## Band gap and electron affinity of sheets that contain selenium

Below are 13 sheets that contain selenium. We calculated their band gap and electron affinity with LDA, using PySCF. We did not relax the structures with the same method. The relaxation was done before, with r2SCAN+D3(BJ).

```
crystal,form,band gap (eV),electron affinity (eV)
WTeSe,2 layers,0.804,3.492
WSeS,single layer,1.750,3.604
W2SeS3,single layer,1.822,3.693
WMoSe3S,2 layers,1.146,3.751
WMoSe4,2 layers,1.178,3.921
GaSe,"parallel, Se over Ga",1.383,4.292
AgSbP2Se6,single layer,1.289,4.371
BiSb3Te3Se3,single layer,0.512,4.842
In2TeSe,2 layers,0.707,4.936
Bi2TeSe2,2 layers,0.686,5.042
BiSbSe3,2 layers,0.379,5.203
ZrHf3Se8,single layer,0.469,5.321
ZrPtSn2Se8,2 layers,0.318,5.592
```

The band gap spans from 0.318 eV for ZrPtSn2Se8 to 1.822 eV for W2SeS3. Crystals with a larger electron affinity tend to have a smaller band gap. The trend is not strict. For GaSe the electron affinity is 4.292 eV, for WTeSe it is 3.492 eV. So GaSe has the larger electron affinity. But the band gap of GaSe (1.383 eV) is larger than that of WTeSe (0.804 eV). Split the table into two groups. The 3 crystals that contain sulfur have a mean band gap of 1.573 eV. The rest have a mean of 0.772 eV. Similar electron affinity does not mean similar band gap. W2SeS3 has 3.693 eV and WMoSe3S has 3.751 eV. But the band gap is 1.822 eV for W2SeS3 and 1.146 eV for WMoSe3S.